Below are ionisation energy, minimum direct gap and electron affinity of 11 films that contain cadmium, calculated with revTPSS using VASP 6.6.1. Relaxation was done separately, with PBEsol.

```
crystal	crystal structure	film	ionisation energy (eV)	minimum direct gap (eV)	electron affinity (eV)
SrCd2As2(0001)	P-3m1	7.3 Å	4.07	0.455	3.613
BaCdTe2(110)	–	10 Å, Cd at the surface	5.71	0.484	5.230
CdHgTeSe(11-20)	R3m	8.9 Å	5.27	1.161	4.113
Cd3Te2S(10-10)	–	12 Å, S at the surface	5.52	1.290	4.227
Cd3Te2Se(10-10)	–	12 Å, Se at the surface	5.53	1.393	4.140
Cd2TeSe(11-20)	R3m	8.9 Å	5.52	1.544	3.973
CdS(10-10)	wurtzite	14.3 Å	5.92	1.552	4.364
ZnBe3Cd2Te3Se3(10-10)	P31m	12.2 Å	5.47	1.958	3.514
Zn3Cd2Se2S3(11-20)	R3m	4.0 Å	6.02	2.685	3.337
Cd2PI(11-20)	P3m1	4.3 Å	5.67	2.787	3.192
SrCdF4(11-20)	R-3m	7.9 Å	6.66	4.581	2.329
```

The electron affinity and the minimum direct gap tend to move in opposite directions: larger electron affinity, smaller minimum direct gap. One exception is CdS(10-10). Its electron affinity is larger than that of SrCd2As2(0001) (4.364 eV vs 3.613 eV), but its minimum direct gap is larger (1.552 eV vs 0.455 eV).

The 6 crystals that contain tellurium have a mean minimum direct gap of 1.305 eV, the others 2.412 eV. SrCdF4(11-20) tops the table in minimum direct gap with 4.581 eV, while SrCd2As2(0001) sits at the bottom with 0.455 eV.